Calculations with PBE in the unnamed code gave the change in volume per atom and maximum gap near the Fermi level of 10 point defects in crystals that contain oxygen shown in the table.

```
crystal     crystal structure                      defect  change in volume (%)  max. gap near the Fermi level (eV)
BaTi2PbO6                Imm2                    12.5% Fe                 −0.21                                0.69
ZrHf3O8                  Amm2   Y-doped, cell of 24 atoms                  2.17                                4.31
LaPO4                I4_1/amd   N-doped, cell of 36 atoms                  0.61                                3.25
Mg2Zn3O5                 R-3m                    11.1% Cu                  0.09                                0.65
Mg4Zn3O7                 C2/m   N-doped, cell of 42 atoms                  0.21                                1.86
ZnCdGeSnO6                 R3  Sb-doped, cell of 40 atoms                  0.70                                1.30
Zn6CdO7                  C2/m                     7.14% N                  0.09                                0.24
HfSiO4               I4_1/amd  Sb-doped, cell of 48 atoms                  3.00                                2.47
Mg4ZnO5                  R-3m   F-doped, cell of 40 atoms                  2.12                                2.63
Mg3Zn2O5                 R-3m   F-doped, cell of 40 atoms                  2.19                                2.29
```

In most cases, the larger the maximum gap near the Fermi level, the larger the change in volume per atom. N-doped LaPO4 and F-doped Mg3Zn2O5 do not follow this tendency. The maximum gap near the Fermi level of N-doped LaPO4 is larger (3.25 eV vs. 2.29 eV), yet its change in volume per atom is smaller than that of F-doped Mg3Zn2O5 (0.61 % vs. 2.19 %). The 6 crystals that contain zinc have a mean maximum gap near the Fermi level of 1.50 eV. For the others, the mean is 2.68 eV. The largest value of maximum gap near the Fermi level belongs to Y-doped ZrHf3O8 (4.31 eV), the smallest to Zn6CdO7 with 7.14% N (0.24 eV).